### Table of work function and density of states near the Fermi level for films with (111) faces

The table below lists the calculated work function and density of states near the Fermi level of 10 films with (111) faces, obtained with LDA in VASP 6.6.1. These values were computed on structures relaxed beforehand with PBE.

```
crystal,crystal structure,film,work function (eV),DOS within 0.2 eV of the Fermi level (states/eV per atom)
Au(111),fcc,7.2 Å,5.606,0.33
LaPd3(111),Cu3Au type,12.2 Å,4.003,0.33
CoSi2(111),fluorite,12.4 Å,5.204,0.54
YPb3(111),Cu3Au type,14.1 Å,3.972,0.64
VPt3(111),Cu3Au type,6.8 Å,5.599,1.30
Ta(111),bcc,22.0 Å,4.126,1.30
Zr3Al(111),Cu3Au type,10.1 Å,4.328,1.52
Ni(111),fcc,16.3 Å,5.435,1.88
Ni3Pd(111),Cu3Au type,8.4 Å,5.432,1.95
Ni3Pt(111),Cu3Au type,4.2 Å,5.583,2.00
```

No clear connection between work function and density of states near the Fermi level can be read from these values. Averaged over the 3 crystals that contain nickel, the work function comes to 5.483 eV, compared with 4.691 eV for the rest.